### Data brief: mean nearest-neighbour distance, elastic constant C44 and density of crystals with the cubic perovskite structure

For 7 crystals with the cubic perovskite structure, the mean nearest-neighbour distance, elastic constant C44 and density were calculated with RPBE using SIESTA 5.4.2. The results are tabulated below.

| crystal | mean nearest-neighbour distance (Å) | C44 (GPa) | density (g/cm³) |
|---|---|---|---|
| ZrGeO3 | 2.2516 | 53.61 | 4.891 |
| CsCdCl3 | 2.9221 | 10.99 | 3.714 |
| SrTiO3 | 2.1472 | 106.11 | 4.885 |
| RbCdF3 | 2.4630 | 12.56 | 4.495 |
| ZrSnO3 | 2.2741 | 61.39 | 5.780 |
| RbHgF3 | 2.5231 | 10.88 | 5.629 |
| SrZrO3 | 2.2787 | 76.34 | 5.053 |

The elastic constant C44 mostly fell as the mean nearest-neighbour distance rose across the table. An exception appeared between SrZrO3 and ZrGeO3. The mean nearest-neighbour distance was 2.2787 Å for SrZrO3 and 2.2516 Å for ZrGeO3, but the elastic constant C44 was 76.34 GPa and 53.61 GPa, so the elastic constant C44 of SrZrO3 was higher. The highest elastic constant C44 in the table belonged to SrTiO3 (106.11 GPa), the lowest to RbHgF3 (10.88 GPa).